## Table of maximum shift of a host atom and outward shift of the neighbours for point defects in crystals that contain silicon

For 9 point defects in crystals that contain silicon, the maximum shift of a host atom and outward shift of the neighbours were calculated with PET-MAD-S 1.6 using UPET 0.3.1, and the results are collected below.

| crystal | crystal structure | defect | max. shift of a host atom (Å) | mean outward shift of neighbours (Å) |
|---|---|---|---|---|
| SiGe | zinc blende | Ge-on-Si antisite, cell of 32 atoms | 0.044 | 0.04 |
| W3Si5Ge | Cm | Si vacancy (site 2 of 5), cell of 26 atoms | 0.163 | −0.04 |
| TaSiC2 | P3m1 | C vacancy (next to 3 Si and 1 Ta), cell of 35 atoms | 0.482 | −0.15 |
| Si4Ge5Sn | Imm2 | Sn-on-Ge antisite (site 5 of 5), cell of 30 atoms | 0.147 | 0.13 |
| Si2GeSnC2 | Cm | Sn-on-Ge antisite, cell of 36 atoms | 0.145 | 0.12 |
| Ni3PdSi4 | P2_1/m | Ni vacancy (site 1 of 3), cell of 31 atoms | 0.271 | −0.05 |
| Si3Ge7 | R3m | Si-on-Ge antisite (site 5 of 7), cell of 30 atoms | 0.044 | −0.04 |
| SiGeC | Imm2 | Si vacancy (next to 2 Ge and 2 Si), cell of 29 atoms | 0.408 | −0.28 |
| WSi2 | I4/mmm | W-on-Si antisite, cell of 27 atoms | 0.057 | 0.03 |

Values of outward shift of the neighbours range from −0.28 Å for the Si vacancy in SiGeC to 0.13 Å for the Sn-on-Ge antisite in Si4Ge5Sn. In most cases, the larger the maximum shift of a host atom, the smaller the outward shift of the neighbours.

Compared with the Si-on-Ge antisite in Si3Ge7, the Sn-on-Ge antisite in Si4Ge5Sn has a larger maximum shift of a host atom (0.147 Å versus 0.044 Å) and yet a larger outward shift of the neighbours (0.13 Å versus −0.04 Å). For the 3 crystals that contain carbon, the mean outward shift of the neighbours comes to −0.10 Å. The other crystals average 0.01 Å.